For 16 crystals that contain ruthenium, densities of states near the Fermi level were calculated with SIESTA at the PW91 level, and the results are collected below. Relaxation of the structures had been done with PBE before this step. Only the mean atomic mass does not come from the calculations, since it follows directly from the formula.

| crystal | mean atomic mass (u) | DOS within 0.2 eV of the Fermi level (states/eV per atom) |
|---|---|---|
| NiRuSi4 (P4/mmm) | 45 | 0.359 |
| IrRuSi4 (R-3m) | 68 | 0.542 |
| NiAg2Ru (R3m) | 94 | 1.046 |
| SrRuO3 (cubic perovskite) | 47 | 0.448 |
| RuMoN2 (P6_3/mmc) | 56 | 0.760 |
| Ba2NbRuO6 (P4/mmm) | 56 | 0.248 |
| Al3NiRu (I4mm) | 48 | 0.319 |
| Co3RuSi3Ge (R3) | 54 | 0.570 |
| RuSi (CsCl type) | 65 | 0.127 |
| NiCu2Ru (R3m) | 72 | 0.999 |
| Sr2RuO4 (I4/mmm) | 49 | 0.507 |
| CoRuSi4 (P4/mmm) | 45 | 0.449 |
| Co5Ru3 (P-6m2) | 75 | 1.063 |
| Ta2NbRu3 (P4/mmm) | 126 | 0.745 |
| TiNb3Ru5Mo (Pm) | 93 | 0.678 |
| Ca2NbRuO6 (P4/mmm) | 37 | 0.236 |

Looking across the table, mean atomic mass and density of states near the Fermi level tend to rise together, although the trend is not strict. The trend does not hold for RuSi and CoRuSi4. Although RuSi has the higher mean atomic mass (65 u against 45 u), its density of states near the Fermi level is lower: 0.127 states/eV per atom against 0.449 states/eV per atom. Ranked by density of states near the Fermi level, Co5Ru3 stands at the top with 1.063 states/eV per atom and RuSi at the bottom with 0.127 states/eV per atom. On average, the density of states near the Fermi level comes to 0.360 states/eV per atom for the 4 crystals that contain oxygen, against 0.638 states/eV per atom for the rest.